Crystals of two elements: calculated mean nearest-neighbour distance, Fermi velocity and density

Calculated values of the mean nearest-neighbour distance, Fermi velocity and density for 15 crystals of two elements are summarized below. The calculations used revTPSS as implemented in VASP.

```
crystal               mean nearest-neighbour distance (Å)  mean Fermi velocity (×10⁵ m/s)  density (g/cm³)
NbW3 (P2/m)                                         2.752                            7.70             16.5
MnPt (CsCl type)                                    2.672                            6.49             14.1
ZnPt (NiAs type)                                    2.529                            5.48             13.4
InAg3 (Cu3Au type)                                  2.926                           12.55             10.3
NiCu (R-3m)                                         2.465                            3.54              9.5
GaNi (CsCl type)                                    2.481                            7.45              9.1
Al2Au (antifluorite)                                2.600                           11.20              7.7
LaO (rock salt)                                     2.564                            7.41              7.6
InAs (rock salt)                                    2.832                            8.15              6.9
TiCo (CsCl type)                                    2.557                            3.95              6.9
AsTe (rock salt)                                    2.937                           15.19              6.6
GaAs (NiAs type)                                    2.662                            8.70              6.4
AlAs (NiAs type)                                    2.622                            6.47              4.7
ZrAl3 (Cu3Au type)                                  2.883                            7.51              4.2
Si3Sn (R-3m)                                        2.530                            8.06              3.4
```

The Fermi velocity and the mean nearest-neighbour distance broadly rise together: a higher Fermi velocity usually goes with a larger mean nearest-neighbour distance. Compared with ZrAl3, Al2Au has a higher Fermi velocity (11.20 ×10⁵ m/s versus 7.51 ×10⁵ m/s) but a mean nearest-neighbour distance that is smaller (2.600 Å versus 2.883 Å), contrary to the general tendency. The Fermi velocity ranges from 3.54 ×10⁵ m/s for NiCu to 15.19 ×10⁵ m/s for AsTe.